For 10 films with (11-20) faces that contain silicon, the table shows ionisation energy and minimum direct gap. These are results of PBEsol calculations run in GPAW.

<table>
<tr><th>crystal</th><th>crystal structure</th><th>film</th><th>ionisation energy (eV)</th><th>minimum direct gap (eV)</th></tr>
<tr><td>SiGe2Pb(11-20)</td><td>P3m1</td><td>4.2 Å</td><td>4.9</td><td>0.42</td></tr>
<tr><td>Si3PbC4(11-20)</td><td>P3m1</td><td>6.5 Å</td><td>4.5</td><td>0.50</td></tr>
<tr><td>Zn2Si2Sb2AsP(11-20)</td><td>–</td><td>8 Å, P at the surface</td><td>5.0</td><td>0.64</td></tr>
<tr><td>Zn5Si5Te2C5S3(11-20)</td><td>–</td><td>8 Å, Te at the surface</td><td>4.5</td><td>0.64</td></tr>
<tr><td>SiGe(11-20)</td><td>P3m1</td><td>7.8 Å, H-capped</td><td>4.6</td><td>1.12</td></tr>
<tr><td>MgSiN2(11-20)</td><td>P3m1</td><td>7.7 Å</td><td>4.8</td><td>1.74</td></tr>
<tr><td>Si(11-20)</td><td>P6_3/mmc</td><td>7.6 Å, H-capped</td><td>4.9</td><td>1.88</td></tr>
<tr><td>Si2Ge(11-20)</td><td>P3m1</td><td>3.9 Å, H-capped</td><td>5.0</td><td>2.05</td></tr>
<tr><td>SiC(11-20)</td><td>wurtzite</td><td>10.8 Å, H-capped</td><td>5.0</td><td>2.63</td></tr>
<tr><td>ZnSiO3(11-20)</td><td>R3m</td><td>7.8 Å</td><td>7.1</td><td>2.88</td></tr>
</table>

On the whole, the ionisation energy is higher where the minimum direct gap is larger. Zn5Si5Te2C5S3(11-20) goes against this. Its minimum direct gap is larger than that of SiGe2Pb(11-20) (0.64 eV against 0.42 eV), yet its ionisation energy is lower (4.5 eV against 4.9 eV). Taking the 3 crystals that contain zinc, the ionisation energy averages 5.5 eV, against 4.8 eV for the remainder.